Values of entropy at 298 K, minimum optical phonon frequency and Poisson's ratio for 12 crystals that contain tellurium are given below. They were computed with VASP 6.6.1 using PBEsol.

| crystal | structure | entropy at 298 K (J/(K·mol of atoms)) | min. optical phonon at Γ (cm⁻¹) | Poisson's ratio |
|---|---|---|---|---|
| LiAlTe2 | I-42d | 35.62 | 45 | 0.3188 |
| ZnCd2Te2S | I-4m2 | 41.77 | 37 | 0.3405 |
| TlSbTe2 | R-3m | 52.69 | 52 | 0.2491 |
| CdPb3Te4 | R-3m | 53.77 | 40 | 0.3219 |
| ZnAl2Te4 | I-4 | 38.91 | 61 | 0.2474 |
| ZnCd3Te4 | P-43m | 45.85 | 35 | 0.3350 |
| ZnHg2Te3 | I-4m2 | 49.16 | 22 | 0.3354 |
| MgCd2Te3 | I-4m2 | 44.63 | 35 | 0.3503 |
| AlAgTe2 | I-42d | 41.58 | 32 | 0.3429 |
| InBiTe2 | R-3m | 52.28 | 56 | 0.2492 |
| Zn4Te3S | P-43m | 38.32 | 61 | 0.3006 |
| ZnBeTeSe | R3m | 30.97 | 61 | 0.2691 |

A higher Poisson's ratio mostly goes with a lower minimum optical phonon frequency. Zn4Te3S and TlSbTe2 do not follow this tendency. The Poisson's ratio of Zn4Te3S is higher (0.3006 vs. 0.2491), yet its minimum optical phonon frequency is higher than that of TlSbTe2 (61 cm⁻¹ vs. 52 cm⁻¹). The largest value of Poisson's ratio belongs to MgCd2Te3 (0.3503), the smallest to ZnAl2Te4 (0.2474).